Below are 7 crystals that contain scandium, each with its formation energy, volume per atom and maximum atomic spin moment as calculated with PBE in VASP.

| crystal | structure | formation energy (eV/atom) | volume per atom (Å³) | max. spin moment of an atom (μB) |
|---|---|---|---|---|
| Sc3Co13B2 | P6/mmm | −0.236 | 12.09 | 1.6 |
| Sc3Mn3Sn2 | P-6m2 | −0.104 | 19.17 | 3.3 |
| Sc5Ni4Si6 | Immm | −0.856 | 15.40 | 0.0 |
| Sc3Mn3SiGe2 | P-62m | −0.616 | 16.12 | 2.3 |
| ScVW | Imma | 0.110 | 17.71 | 0.5 |
| Sc2NbCo5B2 | P4/mbm | −0.479 | 11.81 | 0.0 |
| ScIn2Fe4Ag2 | P6_3/mmc | 0.207 | 17.54 | 2.4 |

A larger maximum atomic spin moment tends to go with a larger volume per atom in this table. Counter to this tendency, the volume per atom of Sc3Mn3SiGe2 (16.12 Å³) is smaller than that of ScVW (17.71 Å³), even though the maximum atomic spin moment of Sc3Mn3SiGe2 is larger (2.3 μB vs 0.5 μB).